Calculations with HSE06@PBE, run in GPAW, supplied the band gaps of the 13 crystals of two elements collected in the table below. The structures themselves were not optimized in this step but had already been relaxed with r2SCAN. The mean atomic mass does not come from the calculations at all but simply from the composition in the formula.

\begin{tabular}{lrr}
\hline
crystal & band gap (eV) & mean atomic mass (u) \\
\hline
LiI (Cmcm) & 4.89 & 66.9 \\
Si9Ge (I-4) & 1.12 & 32.5 \\
SiO2 (Fd-3m) & 7.21 & 20.0 \\
Ge3N4 (P6\_3/m) & 3.63 & 39.1 \\
ZrO2 (fluorite) & 5.37 & 41.1 \\
SiC5 (P3m1) & 2.40 & 14.7 \\
Na3Sb (P6\_3/mmc) & 1.01 & 47.7 \\
KI (rock salt) & 4.83 & 83.0 \\
CdS (NiAs type) & 1.50 & 72.2 \\
Be2C (antifluorite) & 1.91 & 10.0 \\
ZrC (P6\_3mc) & 1.30 & 51.6 \\
BeS (wurtzite) & 4.66 & 20.5 \\
Au2O3 (Fdd2) & 2.44 & 88.4 \\
\hline
\end{tabular}

Na3Sb has the smallest band gap in the table (1.01 eV), and SiO2 the largest (7.21 eV). In this set of crystals, the mean atomic mass does not appear to depend in any clear way on the band gap.